### Calculated ionisation energy, minimum direct gap and electron affinity for films that contain aluminium

Below are 10 films that contain aluminium. For each, ionisation energy, minimum direct gap and electron affinity were computed with HSE06@PBE in GPAW 26.7.0. PBEsol was used for the relaxation that preceded these calculations.

```json
[
  {"crystal": "Al2CS(11-20)", "crystal structure": "R3m", "film": "6.9 Å", "ionisation energy (eV)": 5.42, "minimum direct gap (eV)": 2.05, "electron affinity (eV)": 3.4},
  {"crystal": "AlN(10-10)", "crystal structure": "wurtzite", "film": "13.5 Å", "ionisation energy (eV)": 6.59, "minimum direct gap (eV)": 4.07, "electron affinity (eV)": 2.6},
  {"crystal": "AlInAsP(11-20)", "crystal structure": "P3m1", "film": "4.1 Å", "ionisation energy (eV)": 6.03, "minimum direct gap (eV)": 2.70, "electron affinity (eV)": 3.4},
  {"crystal": "Al2GaAs2P(100)", "crystal structure": "Imm2", "film": "4.0 Å", "ionisation energy (eV)": 5.97, "minimum direct gap (eV)": 2.71, "electron affinity (eV)": 3.4},
  {"crystal": "GaAlSb2(11-20)", "crystal structure": "P3m1", "film": "6.5 Å", "ionisation energy (eV)": 5.27, "minimum direct gap (eV)": 1.42, "electron affinity (eV)": 4.4},
  {"crystal": "AlBN2(010)", "crystal structure": "Cm", "film": "5.3 Å", "ionisation energy (eV)": 5.91, "minimum direct gap (eV)": 3.35, "electron affinity (eV)": 2.7},
  {"crystal": "Al2GaInN4(11-20)", "crystal structure": "P3m1", "film": "4.8 Å", "ionisation energy (eV)": 6.14, "minimum direct gap (eV)": 2.20, "electron affinity (eV)": 3.9},
  {"crystal": "GaAlN2(11-20)", "crystal structure": "R3m", "film": "9.4 Å", "ionisation energy (eV)": 6.58, "minimum direct gap (eV)": 3.47, "electron affinity (eV)": 3.2},
  {"crystal": "AlIn2P3(11-20)", "crystal structure": "P3m1", "film": "4.1 Å", "ionisation energy (eV)": 6.03, "minimum direct gap (eV)": 2.82, "electron affinity (eV)": 3.4},
  {"crystal": "AlBBiAs(11-20)", "crystal structure": "R3m", "film": "3.9 Å", "ionisation energy (eV)": 5.26, "minimum direct gap (eV)": 1.90, "electron affinity (eV)": 3.5}
]
```

Sort the rows by minimum direct gap, and the electron affinity mostly falls. One exception is Al2GaInN4(11-20). Its minimum direct gap is larger than that of Al2CS(11-20), 2.20 eV against 2.05 eV. Yet its electron affinity is larger, 3.9 eV against 3.4 eV. The minimum direct gap of AlN(10-10) is the largest here, at 4.07 eV. That of GaAlSb2(11-20) is the smallest, at 1.42 eV. Split the table. The 4 crystals that contain nitrogen average 3.27 eV in minimum direct gap, the remaining ones 2.27 eV.